Here we turn to 10 crystals of space group P4mm. Their formation energy, lattice parameter a and density, as listed in the table, come from calculations with r2SCAN+D3(BJ) performed in the unnamed code.

| crystal | formation energy (eV/atom) | a (Å) | density (g/cm³) |
|---|---|---|---|
| LiTi2Ag | -0.001 | 2.86 | 5.3 |
| NbGaRhRu | -0.513 | 3.01 | 10.5 |
| Ti2CuRu | -0.226 | 3.14 | 7.7 |
| Ta2CuRu | -0.144 | 3.19 | 14.5 |
| LiSc | 0.124 | 3.32 | 2.0 |
| CuSnO2 | -0.902 | 3.78 | 5.6 |
| ZnCu2SnO4 | -0.876 | 3.83 | 5.5 |
| Zn3Sn5O8 | -1.309 | 3.84 | 5.7 |
| CdSnO2 | -1.137 | 3.87 | 6.6 |
| Cd3Sn5O8 | -1.109 | 3.96 | 6.3 |

Broadly speaking, lattice parameter a and formation energy move in opposite directions: the crystals whose lattice parameter a is larger mostly show a lower formation energy. The tendency is not without exceptions. Thus LiSc has a larger lattice parameter a than NbGaRhRu (3.32 Å against 3.01 Å), yet its formation energy is higher: 0.124 eV/atom compared with -0.513 eV/atom. Taken together, the 5 crystals that contain oxygen reach a mean lattice parameter a of 3.86 Å. For the remaining crystals the mean is 3.10 Å. The largest lattice parameter a in the table, 3.96 Å, belongs to Cd3Sn5O8, whereas LiTi2Ag has the smallest, 2.86 Å.